Computed lattice parameter a, effective electron mass and band gap of crystals of space group C2/c that contain phosphorus

For 6 crystals of space group C2/c that contain phosphorus, I calculated the lattice parameter a, effective electron mass and band gap with r2SCAN in VASP 6.6.1, and the results are in the table below.

| crystal | a (Å) | electron mass (mₑ) | band gap (eV) |
|---|---|---|---|
| PdP2 | 6.89 | 0.19 | 0.56 |
| NiP2 | 6.46 | 0.19 | 0.58 |
| VPO5 | 7.15 | 0.99 | 1.49 |
| K2P4S7 | 9.90 | 0.93 | 1.74 |
| NbPO5 | 7.46 | 0.90 | 3.36 |
| TaPO5 | 7.45 | 0.87 | 4.14 |

Looking at lattice parameter a, K2P4S7 comes out highest at 9.90 Å and NiP2 lowest at 6.46 Å. Crystals with a larger band gap mostly have a larger lattice parameter a as well, though not in every case.

Compare TaPO5 with K2P4S7. The band gap of TaPO5 is larger (4.14 eV against 1.74 eV), and still its lattice parameter a of 7.45 Å is smaller than that of K2P4S7, which is 9.90 Å. There is no steady trend in the lattice parameter a down the group in VPO5 7.15 Å, NbPO5 7.46 Å, TaPO5 7.45 Å.